Calculated effective hole mass, minimum direct gap and volume per atom for crystals of space group R3

The table lists effective hole mass, minimum direct gap and volume per atom for 8 crystals of space group R3. I calculated every value with PBEsol, running VASP.

| crystal | hole mass (mₑ) | minimum direct gap (eV) | volume per atom (Å³) |
|---|---|---|---|
| Ga5BN6 | 0.56 | 2.363 | 10.3 |
| Ti2CdSnO6 | 2.78 | 1.836 | 12.3 |
| ZnCdGeSnO6 | 2.43 | 1.604 | 11.4 |
| Sc2AlInS6 | 1.12 | 1.448 | 20.0 |
| CaZn5O6 | 0.61 | 1.130 | 12.5 |
| ScGa2InSe6 | 0.66 | 0.625 | 22.9 |
| Os4Si3Ge | 1.09 | 0.523 | 13.7 |
| NaLiTaNbSe6 | 0.39 | 0.399 | 22.6 |

On the whole, the minimum direct gap falls as the volume per atom rises in this table. Against this, Ti2CdSnO6 has a larger volume per atom than ZnCdGeSnO6 (12.3 Å³ against 11.4 Å³), while its minimum direct gap is larger: 1.836 eV against 1.604 eV. Ga5BN6 has the largest minimum direct gap in the table, at 2.363 eV, and NaLiTaNbSe6 the smallest, at 0.399 eV.